# Mean nearest-neighbour distance and surface energy of films with (11-20) faces

For 13 films with (11-20) faces, the mean nearest-neighbour distance and surface energy are given in the following table. The values were obtained from calculations with PET-OMAD-S+D3(BJ) in UPET.

```
crystal          crystal structure   film  mean nearest-neighbour distance (Å)  surface energy (J/m²)
Ga5AsP4(11-20)                 R3m  5.8 Å                               2.3305                   1.14
MgZnHgS3(11-20)               P3m1  6.0 Å                               2.3425                   0.68
Bi4Te3(11-20)                 R-3m  4.5 Å                               2.9306                   0.64
AlBN2(11-20)                  P3m1  8.6 Å                               1.5896                   1.43
GaInO3(11-20)                  R3c  5.3 Å                               1.9565                   1.55
Zn4CdS5(11-20)                 R3m  5.8 Å                               2.2792                   0.73
GaAlAs2(11-20)                 R3m  8.0 Å                               2.4271                   0.99
GaInN2(11-20)                 R-3m  4.8 Å                               2.1269                   2.23
HfSiC2(11-20)                 P3m1  5.0 Å                               1.9353                   2.21
Ga3In2P5(11-20)                R3m  5.9 Å                               2.3793                   1.06
Cd2TeSe(11-20)                P3m1  4.4 Å                               2.6116                   0.43
Al2AsP(11-20)                  R3m  7.9 Å                               2.3537                   1.14
MgTe(11-20)               wurtzite  9.2 Å                               2.7250                   0.51
```

A higher surface energy mostly goes with a smaller mean nearest-neighbour distance in this table, but not in every case. An exception to this tendency is formed by GaInN2(11-20) and AlBN2(11-20). The surface energy of GaInN2(11-20) is higher (2.23 J/m² against 1.43 J/m²), yet its mean nearest-neighbour distance (2.1269 Å) is larger than that of AlBN2(11-20) (1.5896 Å).